The band gaps were calculated for 7 crystals that contain molybdenum. The method is LDA (VWN). The program is FLEUR MaX-R8.1. Relaxation of the structures was done earlier, with PBE+D3(BJ). Mean atomic mass is fixed by the formula. It is not an output of the calculations.

```
crystal   structure  mean atomic mass (u)  band gap (eV)
VMoS4         P-6m2                    46           0.00
TiMoSeS3       P3m1                    53           0.00
NbWMo2S8       P3m1                    60           0.00
WMoS4          Pmma                    68           0.69
MoTeS           R3m                    85           0.32
WMoSe4        P-3m1                    99           0.72
MoTeSe         P3m1                   101           0.38
```

The 3 crystals that contain tungsten have a mean band gap of 0.47 eV. The others have a mean of 0.17 eV. The mean atomic mass and the band gap tend to rise together. A higher mean atomic mass mostly goes with a larger band gap. The tendency does not hold for MoTeS and WMoS4. The mean atomic mass of MoTeS is higher (85 u, against 68 u for WMoS4). Its band gap is smaller (0.32 eV, against 0.69 eV).